# Crystals that contain copper: density of states near the Fermi level and Fermi velocity

The density of states near the Fermi level and Fermi velocity given here for 10 crystals that contain copper are computed values. They come from optB86b-vdW calculations carried out with VASP. All calculations start from structures that PBE had already relaxed. Unlike the other columns, the mean atomic mass is not computed. It is fixed by the composition.

\begin{tabular}{lrrrr}
\hline
crystal & structure & mean atomic mass (u) & DOS within 0.2 eV of the Fermi level (states/eV per atom) & mean Fermi velocity (×10⁵ m/s) \\
\hline
Ni2CuIr & Pmmm & 93.29 & 1.476 & 2.0 \\
CoCu & WC type & 61.24 & 1.050 & 3.1 \\
NiCu & R-3m & 61.12 & 0.879 & 3.4 \\
ScCu & CsCl type & 54.25 & 0.697 & 4.8 \\
CuO & P4\_2/mmc & 39.77 & 0.564 & 2.9 \\
GaCuTeSe & P4/mmm & 84.96 & 0.452 & 7.0 \\
AlNiCu2 & P2/m & 53.19 & 0.440 & 5.4 \\
CuPt & R-3m & 129.31 & 0.430 & 7.4 \\
Al2NiCu & P4/mmm & 44.05 & 0.237 & 9.0 \\
Cu2H & C2/m & 42.70 & 0.157 & 9.5 \\
\hline
\end{tabular}

Crystals with a higher Fermi velocity tend to have a lower density of states near the Fermi level. The trend is not strict. An example against the trend is NiCu. Its Fermi velocity of 3.4 ×10⁵ m/s exceeds the 2.9 ×10⁵ m/s of CuO. Its density of states near the Fermi level of 0.879 states/eV per atom is nonetheless higher than that of CuO, which is 0.564 states/eV per atom. Of all crystals listed, Cu2H has the highest Fermi velocity (9.5 ×10⁵ m/s). Ni2CuIr has the lowest Fermi velocity (2.0 ×10⁵ m/s).